### Distance to the site's neighbours, density of states near the Fermi level and change in volume per atom for a set of point defects in crystals that contain nitrogen

This data set holds 9 point defects in crystals that contain nitrogen with their distance to the site's neighbours, density of states near the Fermi level and change in volume per atom, all calculated with PBEsol using Quantum ESPRESSO 7.5.

| crystal | crystal structure | defect | mean distance to neighbours (Å) | DOS within 0.4 eV of the Fermi level (states/eV per atom) | change in volume (%) |
|---|---|---|---|---|---|
| Nb2CN | P-6m2 | 25% Sb | 2.6684 | 0.4 | 14.0 |
| NbN | WC type | 25% Bi | 2.4258 | 0.4 | 12.0 |
| Hf2TaNbN4 | P-6m2 | Sn-doped, cell of 32 atoms | 2.3867 | 0.3 | 1.5 |
| Zr2TaNbN4 | Pmm2 | 25% Sc | 2.2540 | 0.3 | −0.9 |
| ZrTiNO | R3m | 14.3% Nb | 2.2461 | 0.4 | 0.7 |
| Ta3VW2N6 | Pmm2 | 8.33% O | 2.2288 | 0.4 | 0.4 |
| WMoN2 | Pmc2_1 | 25% Ta | 2.1753 | 0.4 | 0.6 |
| Hf2Ti3N5 | C2/m | C-doped, cell of 30 atoms | 2.1462 | 0.4 | 0.4 |
| V2N | P-31m | C-doped, cell of 27 atoms | 1.9869 | 0.6 | 0.4 |

Where the change in volume per atom was larger, the distance to the site's neighbours was mostly larger too. WMoN2 with 25% Ta and Zr2TaNbN4 with 25% Sc did not fit this. The change in volume per atom of WMoN2 with 25% Ta was larger (0.6 % against −0.9 %), but its distance to the site's neighbours, 2.1753 Å, was smaller than the 2.2540 Å of Zr2TaNbN4 with 25% Sc.